Data on point defects in crystals that contain strontium: density of states near the Fermi level, substitution energy and change in volume per atom

Each of the 7 point defects in crystals that contain strontium below appears with its density of states near the Fermi level, substitution energy and change in volume per atom, computed with PBE in VASP.

\begin{tabular}{lrrrrr}
\hline
crystal & crystal structure & defect & DOS within 0.4 eV of the Fermi level (states/eV per atom) & substitution energy (eV) & change in volume (\%) \\
\hline
SrPt2 & cubic Laves & La-doped, cell of 24 atoms & 0.596 & -0.69 & -0.04 \\
SrAg2Si2 & I4/mmm & Ge-doped, cell of 25 atoms & 0.314 & -0.10 & 0.72 \\
SrIr2 & cubic Laves & Ni-doped, cell of 24 atoms & 0.966 & 0.13 & -0.58 \\
SrCa3Mg8 & P3m1 & Y-doped, cell of 36 atoms & 0.724 & 0.20 & -0.81 \\
SrAl2Si2 & P-3m1 & K-doped, cell of 30 atoms & 0.169 & 1.62 & 0.98 \\
SrAl4 & I4/mmm & Zr-doped, cell of 25 atoms & 0.437 & 1.86 & -4.01 \\
SrNb2PbO6 & P4/mmm & Bi-doped, cell of 40 atoms & 0.399 & 2.04 & 0.09 \\
\hline
\end{tabular}

The change in volume per atom ranges from −4.01 % for Zr-doped SrAl4 to 0.98 % for K-doped SrAl2Si2. Crystals with a higher density of states near the Fermi level mostly have a smaller change in volume per atom. For Ni-doped SrIr2 and Zr-doped SrAl4, the tendency is reversed. Although Ni-doped SrIr2 has the higher density of states near the Fermi level (0.966 states/eV per atom against 0.437 states/eV per atom), its change in volume per atom of −0.58 % is larger than that of Zr-doped SrAl4, −4.01 %.